Calculations with MACE-MPA-0 in MACE supplied the distance to the site's neighbours and change in volume per atom for the 17 point defects in crystals that contain lanthanum listed here.

```json
[
  {"crystal": "La2MgNi2", "crystal structure": "P4/mbm", "defect": "25% Zn", "mean distance to neighbours (Å)": 2.684, "change in volume (%)": 4.118},
  {"crystal": "La2SiO5", "crystal structure": "P2_1/c", "defect": "In-doped, cell of 32 atoms", "mean distance to neighbours (Å)": 2.048, "change in volume (%)": 3.433},
  {"crystal": "LaZnSbO", "crystal structure": "P4/nmm", "defect": "S-doped, cell of 32 atoms", "mean distance to neighbours (Å)": 2.650, "change in volume (%)": 3.075},
  {"crystal": "LaYTa2O8", "crystal structure": "P2", "defect": "Zr-doped, cell of 24 atoms", "mean distance to neighbours (Å)": 2.153, "change in volume (%)": 2.260},
  {"crystal": "LaCu7O12", "crystal structure": "Im-3", "defect": "Pt-doped, cell of 40 atoms", "mean distance to neighbours (Å)": 2.003, "change in volume (%)": 1.941},
  {"crystal": "LaNi5", "crystal structure": "P6/mmm", "defect": "25% Ba", "mean distance to neighbours (Å)": 3.151, "change in volume (%)": 1.636},
  {"crystal": "La2O3", "crystal structure": "P-3m1", "defect": "N-doped, cell of 30 atoms", "mean distance to neighbours (Å)": 2.730, "change in volume (%)": 0.823},
  {"crystal": "LaFe4P12", "crystal structure": "Im-3", "defect": "25% Ni", "mean distance to neighbours (Å)": 2.321, "change in volume (%)": 0.818},
  {"crystal": "La2In8Co", "crystal structure": "P4/mmm", "defect": "6.25% Pb", "mean distance to neighbours (Å)": 3.393, "change in volume (%)": 0.764},
  {"crystal": "La2AgAuSb4", "crystal structure": "P-4m2", "defect": "In-doped, cell of 32 atoms", "mean distance to neighbours (Å)": 3.268, "change in volume (%)": 0.676},
  {"crystal": "La3ScO6", "crystal structure": "Amm2", "defect": "8.33% F", "mean distance to neighbours (Å)": 2.723, "change in volume (%)": 0.475},
  {"crystal": "LaTaO4", "crystal structure": "Cmc2_1", "defect": "N-doped, cell of 24 atoms", "mean distance to neighbours (Å)": 1.968, "change in volume (%)": 0.318},
  {"crystal": "LaInCu2O4", "crystal structure": "C2/m", "defect": "6.25% N, +2% biaxial strain in the (001) plane", "mean distance to neighbours (Å)": 1.806, "change in volume (%)": 0.029},
  {"crystal": "La2GaIn", "crystal structure": "P4/mmm", "defect": "Zn-doped, cell of 32 atoms", "mean distance to neighbours (Å)": 3.282, "change in volume (%)": -0.111},
  {"crystal": "LaLuO3", "crystal structure": "P3m1", "defect": "Sc-doped, cell of 30 atoms", "mean distance to neighbours (Å)": 2.057, "change in volume (%)": -0.211},
  {"crystal": "La4BiSb3", "crystal structure": "Pm-3m", "defect": "Te-doped, cell of 32 atoms", "mean distance to neighbours (Å)": 3.306, "change in volume (%)": -0.495},
  {"crystal": "LaCu2Ge2", "crystal structure": "I4/mmm", "defect": "10% Si", "mean distance to neighbours (Å)": 2.415, "change in volume (%)": -0.684}
]
```

The largest change in volume per atom in the table belongs to La2MgNi2 with 25% Zn (4.118 %), the smallest to LaCu2Ge2 with 10% Si (-0.684 %). The change in volume per atom does not appear to follow the distance to the site's neighbours in any recognisable way here.